### Computed distance to the site's neighbours and change in volume per atom for point defects in crystals that contain zirconium

The distance to the site's neighbours and change in volume per atom of 13 point defects in crystals that contain zirconium are listed in the table below. All values were calculated at the SevenNet-0 level with SevenNet 0.13.0.

```
crystal     crystal structure                                           defect  mean distance to neighbours (Å)  change in volume (%)
ZrTiF6                  Fm-3m                       Nb-doped, cell of 32 atoms                           2.0968                 -1.03
ZrHf4C5                  R-3m                                          8.33% W                           2.2567                 -1.27
ZrHfCo4Si4               Cmmm                                           25% Ge                           2.3156                  2.26
Zr3HfN4                  Pmmm                        O-doped, cell of 32 atoms                           2.3940                  0.28
Zr2HfMoB8                Pmmm                                           25% Ta                           2.5023                 -1.82
ZrWMo2Si4                Pmm2                       Ag-doped, cell of 32 atoms                           2.5276                  0.88
ZrCo2             cubic Laves                       Ir-doped, cell of 24 atoms                           2.5327                  1.24
Zr2TiPdSi4                 Pm                                         6.25% Ga                           2.7098                  1.66
Zr2Fe2AsI                 R3m                        S-doped, cell of 24 atoms                           2.7723                 -0.52
Zr2As3Se                 P4mm                        S-doped, cell of 24 atoms                           2.8116                 -0.68
Zr5Pb3               P6_3/mcm                                            5% Hf                           3.0257                 -0.21
Zr3Ag                  P4/mmm  4.17% Sc, −1% biaxial strain in the (001) plane                           3.1271                  0.29
Zr2InN               P6_3/mmc                       Cd-doped, cell of 32 atoms                           3.2358                  0.08
```

The smallest distance to the site's neighbours is obtained for Nb-doped ZrTiF6, with 2.0968 Å, and the largest for Cd-doped Zr2InN, with 3.2358 Å. No clear relation between the distance to the site's neighbours and the change in volume per atom is apparent in this table. For the 4 crystals that contain hafnium, the distance to the site's neighbours averages 2.3672 Å, against 2.7599 Å for all other entries. Nearly the same distance to the site's neighbours is calculated for Zr2HfMoB8 with 25% Ta (2.5023 Å) and Ag-doped ZrWMo2Si4 (2.5276 Å), while the values of the change in volume per atom, -1.82 % and 0.88 %, are clearly different.